Calculated mean nearest-neighbour distance and lattice parameter b of crystals of space group Ibam

This table collects PET-MAD-S 1.6 results for the mean nearest-neighbour distance and lattice parameter b of 6 crystals of space group Ibam. I performed the calculations with UPET 0.3.1. Unlike the other columns, the mean atomic mass requires no calculation and is derived from the formula alone.

| crystal | mean nearest-neighbour distance (Å) | mean atomic mass (u) | b (Å) |
|---|---|---|---|
| Cs2SnAs2 | 3.1071 | 106.9 | 14.92 |
| Ba2ZnBi2 | 3.0735 | 151.6 | 14.53 |
| Ba2I2O | 2.9607 | 108.9 | 14.11 |
| Sr2ZnBi2 | 3.0028 | 131.7 | 13.84 |
| Ca2ZnBi2 | 2.9257 | 112.7 | 13.27 |
| K2CdAu4S4 | 2.5168 | 100.6 | 10.61 |

At the upper end of the mean nearest-neighbour distance values lies Cs2SnAs2 with 3.1071 Å. At the lower end lies K2CdAu4S4 with 2.5168 Å. In general, the mean nearest-neighbour distance is larger where the lattice parameter b is larger, although the trend is not strict. An exception: Ba2I2O has a larger lattice parameter b than Sr2ZnBi2 (14.11 Å against 13.84 Å), yet its mean nearest-neighbour distance of 2.9607 Å is smaller than the 3.0028 Å of Sr2ZnBi2.